The elastic constant C33 and elastic constant C12 in the following table were computed in SIESTA 5.4.2 with vdW-DF-C09, for 9 crystals of four elements.

```
crystal,C33 (GPa),C12 (GPa)
NaSr2SiI (P4mm),34.92,18
CsKCdSe2 (P-4m2),50.15,21
Li2ZnSnS4 (I-42m),59.18,49
CdPbSeS (R3m),121.05,52
Ba2CaWO6 (I4/m),239.71,83
HfTiPb2O6 (P4/mmm),331.51,135
Ba2LaSbO6 (R-3),176.83,136
ScAlBi2O6 (R3),163.88,145
CdMoSiO6 (P312),157.22,167
```

Crystals with a higher elastic constant C12 mostly have a higher elastic constant C33 as well. Compare CdMoSiO6 and Ba2CaWO6: the elastic constant C12 is higher for CdMoSiO6 (167 GPa, against 83 GPa), but the elastic constant C33 is lower (157.22 GPa, against 239.71 GPa).

ScAlBi2O6 and HfTiPb2O6 go against the tendency as well: ScAlBi2O6 has the higher elastic constant C12 (145 GPa against 135 GPa), yet its elastic constant C33 of 163.88 GPa is lower than the 331.51 GPa of HfTiPb2O6. If you separate the 5 crystals that contain oxygen from the others, the mean elastic constant C33 comes to 213.83 GPa for them and 66.33 GPa for the rest.